# Films that contain hafnium: surface energy and density of states near the Fermi level

The table lists the surface energy and density of states near the Fermi level of 13 films that contain hafnium. All values were calculated with PBEsol in GPAW.

```
crystal          crystal structure    film  surface energy (J/m²)  DOS within 0.2 eV of the Fermi level (states/eV per atom)
Hf2Au(001)                  I4/mmm  11.5 Å                    2.9                                                       1.39
HfAlPd(110)           half-Heusler   8.7 Å                    1.7                                                       1.05
HfAl(110)                     Cmcm   9.3 Å                    2.3                                                       0.95
HfTi3N2(010)                  Amm2   3.5 Å                    2.4                                                       0.81
Hf2Ti3N5(001)                 Immm   7.6 Å                    3.1                                                       0.64
HfTiGa2As2(100)                 C2   8.9 Å                    1.4                                                       0.61
HfN(11-20)                wurtzite   3.5 Å                    1.1                                                       0.48
HfTaN2(11-20)                P-6m2   6.0 Å                    2.7                                                       0.43
ZrHfAl6(100)                  I4mm   9.9 Å                    1.9                                                       0.42
HfC(110)                 rock salt   8.1 Å                    3.9                                                       0.41
HfNb2CN2(10-10)              P-3m1  10.9 Å                    2.6                                                       0.36
HfMoN2(11-20)                P-6m2   5.4 Å                    1.2                                                       0.24
ZrHfC2(010)                   Pmmn   4.6 Å                    2.0                                                       0.13
```

No clear trend connects the surface energy with the density of states near the Fermi level in this set.